### Calculated ionisation energy and band gap: films with (100) faces

Here 9 films with (100) faces are listed with ionisation energy and band gap. These values were calculated in the unnamed code with HSE06. Relaxation of the structures was done separately, with r2SCAN.

```
crystal	crystal structure	film	ionisation energy (eV)	band gap (eV)
ThHfSi2O8(100)	I-4m2	6.9 Å	8.10	5.61
Ag2S3(100)	Fdd2	12.0 Å	6.06	1.95
Cu2GeTeS2(100)	Imm2	3.9 Å	5.44	1.40
Cu2SnTe3(100)	Imm2	4.3 Å	5.08	1.02
Cu2GeS3(100)	Imm2	7.5 Å	5.86	1.02
MgGa2SiN4(100)	I-42m	9.1 Å	6.59	0.99
In2AgAsSe2(100)	I-4m2	8.5 Å	5.01	0.51
IrSnSe(100)	P2_1/c	11.8 Å	4.32	0.51
Sr2Ca2BiSbO(100)	I4mm	9.5 Å	2.84	0.43
```

The band gap and the ionisation energy tend to rise together in this table. One exception is Cu2GeTeS2(100). Its band gap of 1.40 eV exceeds the 0.99 eV of MgGa2SiN4(100). Its ionisation energy, 5.44 eV, is nevertheless lower than the 6.59 eV of MgGa2SiN4(100). Of the crystals in the table, ThHfSi2O8(100) has the largest band gap, at 5.61 eV. The smallest band gap belongs to Sr2Ca2BiSbO(100), at 0.43 eV.